## Films that contain zirconium: density of states near the Fermi level and work function

This table gives calculated values of the density of states near the Fermi level and work function for 18 films that contain zirconium, with every calculation done in GPAW at the PBE level. Before these calculations, the structures of the crystals had been relaxed with a different method, PBEsol.

```
crystal          crystal structure                     film  DOS within 0.2 eV of the Fermi level (states/eV per atom)  work function (eV)
ZrTiNbN3(010)                 Imm2                    8.8 Å                                                        0.5                 2.7
Zr2Ti11(0001)                    –  12 Å, Zr at the surface                                                        0.9                 2.9
ZrSi2(110)                    Cmcm                    7.1 Å                                                        0.4                 3.1
ZrWC2(11-20)                 P-6m2                    7.6 Å                                                        0.5                 3.4
MgZrGaRu(110)                F-43m                    4.5 Å                                                        1.3                 3.6
ZrHfTi2Si4(100)                  –  10 Å, Hf at the surface                                                        0.6                 3.8
Zr3PbSb2(001)                    –   8 Å, Pb at the surface                                                        0.8                 3.8
ZrSb(001)                        –   8 Å, Sb at the surface                                                        0.6                 3.9
Zr2GaBi(010)                  Amm2                    3.9 Å                                                        1.3                 4.0
ZrPtGe2(010)                     –   7 Å, Zr at the surface                                                        0.8                 4.0
ZrHfAu(001)                      –  12 Å, Zr at the surface                                                        1.1                 4.0
ZrTi2NbSi4(100)                  –  10 Å, Nb at the surface                                                        0.5                 4.0
ZrAlC2(110)                 P4/mmm                   11.4 Å                                                        0.6                 4.1
Zr3Ta(10-10)                     –  11 Å, Ta at the surface                                                        1.5                 4.1
MgZrInRu(110)                 P4mm                   11.6 Å                                                        0.7                 4.1
ZrTi2TaSi4(100)                  –  10 Å, Ta at the surface                                                        0.5                 4.1
ZrCuSiAs(100)               P4/nmm                    9.1 Å                                                        0.4                 4.5
ZrVP(100)                     Pnma                    9.8 Å                                                        0.7                 4.6
```

Knowing the density of states near the Fermi level of a crystal in this table does not give a clear indication of its work function. The two ends of the range of work function are ZrVP(100), with the largest work function of 4.6 eV, and ZrTiNbN3(010), with the smallest work function of 2.7 eV.